The minimum direct gap, electron affinity and ionisation energy of some sheets that contain magnesium

The table lists the minimum direct gap, electron affinity and ionisation energy of 8 sheets that contain magnesium. All values were calculated with HSE06 in VASP. The structures used here come from an earlier relaxation with PBE+D3(BJ).

| crystal | form | minimum direct gap (eV) | electron affinity (eV) | ionisation energy (eV) |
|---|---|---|---|---|
| MgZnH4O4 | 2 layers | 4.074 | 1.128 | 5.1 |
| MgSbSe3 | single layer | 1.978 | 4.590 | 6.5 |
| MgI2 | parallel, I over Mg | 4.877 | 2.608 | 7.0 |
| MgGeBr6 | 2 layers | 2.590 | 5.393 | 7.9 |
| MgBr2 | single layer | 6.061 | 2.118 | 8.2 |
| Mg2BrCl3 | 2 layers | 6.762 | 1.980 | 8.7 |
| MgCdCl4 | 2 layers | 5.569 | 3.283 | 8.8 |
| MgZnCl4 | single layer | 6.225 | 2.756 | 8.9 |

The largest minimum direct gap belongs to Mg2BrCl3, with 6.762 eV. The smallest minimum direct gap belongs to MgSbSe3, with 1.978 eV. Crystals with a larger minimum direct gap mostly have a higher ionisation energy as well. This is a trend, not a strict rule.

MgZnH4O4 and MgSbSe3 go against this trend. The minimum direct gap of MgZnH4O4 is larger (4.074 eV against 1.978 eV). But its ionisation energy is lower (5.1 eV against 6.5 eV). The 3 crystals that contain chlorine have a mean minimum direct gap of 6.185 eV. For the rest, the mean is 3.916 eV.